# Values of densities of states near the Fermi level for crystals of space group P-6m2

With PBEsol+SOC in VASP, the densities of states near the Fermi level were calculated for 9 crystals of space group P-6m2, and the table collects the results. Before these calculations, the structures were relaxed with r2SCAN. Unlike the other columns, the mean atomic mass is fixed by the formula alone.

```
crystal  mean atomic mass (u)  DOS within 0.2 eV of the Fermi level (states/eV per atom)
Pt3Ru5                    136                                                      1.108
Cu7Ag                      69                                                      0.349
TaWCN                      98                                                      0.184
CoCu7                      63                                                      0.720
TaRh6Mo                   112                                                      0.722
TaPt6Mo                   181                                                      0.555
TaCo6Mo                    79                                                      1.033
TiTaCN                     64                                                      0.673
TaNbCN                     75                                                      0.512
```

In this table, the density of states near the Fermi level and the mean atomic mass show no clear connection.